# Comparison of crystals that contain magnesium by calculated effective electron mass and band gap

For 7 crystals that contain magnesium, the effective electron mass and band gap were calculated with PBEsol using Quantum ESPRESSO 7.5, and the results are given in the table. Prior to these calculations, the structures were relaxed with LDA. Unlike the other quantities, the mean atomic mass was not calculated but derived from the formula.

| crystal | mean atomic mass (u) | electron mass (mₑ) | band gap (eV) |
|---|---|---|---|
| Mg4SiGe3N8 (P1) | 28.5 | 0.28 | 3.313 |
| Mg3ZnS4 (P3m1) | 33.3 | 0.23 | 2.731 |
| Mg3ZnSe4 (P3m1) | 56.8 | 0.16 | 1.955 |
| Mg2HfPbO6 (Amm2) | 53.0 | 0.41 | 0.976 |
| KMgSb (P4/nmm) | 61.7 | 0.28 | 1.331 |
| Mg4Si3GeN8 (P1) | 22.9 | 0.34 | 3.874 |
| Mg2SiGeN4 (Pc) | 25.7 | 0.31 | 3.604 |

Values of the band gap range from 0.976 eV for Mg2HfPbO6 to 3.874 eV for Mg4Si3GeN8. In most cases, the band gap is smaller where the mean atomic mass is higher. One deviation is seen for Mg3ZnSe4 compared with Mg2HfPbO6: the mean atomic mass is higher for Mg3ZnSe4 (56.8 u) than for Mg2HfPbO6 (53.0 u), whereas the band gap of Mg3ZnSe4 (1.955 eV) is larger than that of Mg2HfPbO6 (0.976 eV). The 3 crystals that contain germanium have a mean band gap of 3.597 eV, compared with 1.748 eV for the remaining crystals.

With PBEsol, band gaps are in general underestimated relative to measured values.